Calculations with r2SCAN in the unnamed plane-wave code supplied the defect formation energy and maximum gap near the Fermi level of the 14 point defects in crystals that contain zinc shown in the table.

```
crystal     crystal structure                                                                        defect  defect formation energy (eV)  max. gap near the Fermi level (eV)
Zn4SeS3                  P3m1                                     S vacancy (site 3 of 3), cell of 31 atoms                           4.2                                1.52
MgZn6Te7                  R3m                                             Te interstitial, cell of 43 atoms                           1.9                                1.77
ZnCO3                    R-3c                                                  Zn vacancy, cell of 39 atoms                           6.2                                4.52
ZnCu2GeS4               I-42m                                             Cu interstitial, cell of 33 atoms                           2.3                                0.53
MgZn2O3                 I-4m2  Mg-on-Zn antisite, −2.4% biaxial strain in the (001) plane, cell of 30 atoms                          -2.4                                2.13
MgZnO2                    R3m                                           Mg-on-Zn antisite, cell of 28 atoms                          -2.4                                2.47
RbZnF3       cubic perovskite                                              H interstitial, cell of 36 atoms                           3.7                                4.47
MgZnSn2O6                  R3                                             Zn interstitial, cell of 41 atoms                           3.6                                1.66
Zn3Cd4SeS6                R3m                                             Cd interstitial, cell of 43 atoms                           2.4                                1.19
Zn3Hg2Se5                Imm2                                           Zn-on-Hg antisite, cell of 30 atoms                          -1.1                                0.72
ZnO                  P4_2/mnm                                             Li interstitial, cell of 33 atoms                          -0.4                                1.16
Zn3CdSeS3                  Cm  Zn-on-Cd antisite, +1.6% biaxial strain in the (001) plane, cell of 32 atoms                          -0.2                                1.97
Zn3Be2SeS4                R3m                              Se-on-S antisite (site 2 of 4), cell of 40 atoms                           0.6                                2.72
ZnF2                 P4_2/mnm                                                  Zn vacancy, cell of 23 atoms                           0.9                                4.76
```

The defect formation energy does not follow the maximum gap near the Fermi level in any evident manner here.

All defects are treated as neutral. Their energies are given for exchange of atoms with the pure elements.